Using Quantum ESPRESSO 7.5 and WC, the Poisson's ratio, longitudinal speed of sound and elastic constant C11 were calculated for 17 crystals of two elements. The results are tabulated below.

| crystal | Poisson's ratio | longitudinal speed of sound (km/s) | C11 (GPa) |
|---|---|---|---|
| Au2O (Pn-3m) | 0.490 | 3.05 | 122.70 |
| IrSi2 (fluorite) | 0.440 | 4.99 | 208.88 |
| HgS (zinc blende) | 0.384 | 3.25 | 70.05 |
| ZnIn2 (fluorite) | 0.377 | 3.09 | 71.09 |
| HgSe (zinc blende) | 0.376 | 2.96 | 60.78 |
| HgTe (zinc blende) | 0.353 | 2.78 | 52.21 |
| Al3Rh (Cu3Au type) | 0.350 | 6.27 | 214.93 |
| CoSi2 (fluorite) | 0.334 | 7.54 | 259.11 |
| TiPt3 (Cu3Au type) | 0.301 | 4.92 | 381.32 |
| ZrZn3 (Cu3Au type) | 0.298 | 4.92 | 148.53 |
| TiPd3 (Cu3Au type) | 0.292 | 5.72 | 306.09 |
| LaMg (CsCl type) | 0.260 | 3.81 | 48.60 |
| InN (rock salt) | 0.256 | 6.09 | 283.62 |
| GaN (rock salt) | 0.228 | 7.67 | 351.80 |
| YP (rock salt) | 0.225 | 6.22 | 221.92 |
| VC (rock salt) | 0.218 | 10.27 | 696.48 |
| SiO2 (P3_121) | 0.042 | 5.60 | 72.77 |

Among the crystals listed, VC has the highest elastic constant C11, at 696.48 GPa, while LaMg has the lowest, at 48.60 GPa. In general, the longitudinal speed of sound rises with the elastic constant C11, though not in every case. The trend does not hold for TiPt3 and Al3Rh. Although the elastic constant C11 of TiPt3 is higher (381.32 GPa compared with 214.93 GPa), its longitudinal speed of sound of 4.92 km/s is lower than the 6.27 km/s of Al3Rh. Another exception concerns Au2O and LaMg. Although the elastic constant C11 of Au2O (122.70 GPa) is higher than that of LaMg (48.60 GPa), the longitudinal speed of sound of Au2O (3.05 km/s) is lower than that of LaMg (3.81 km/s). The elastic constant C11 falls monotonically along HgS 70.05 GPa, HgSe 60.78 GPa, HgTe 52.21 GPa, in which only one element changes down the group.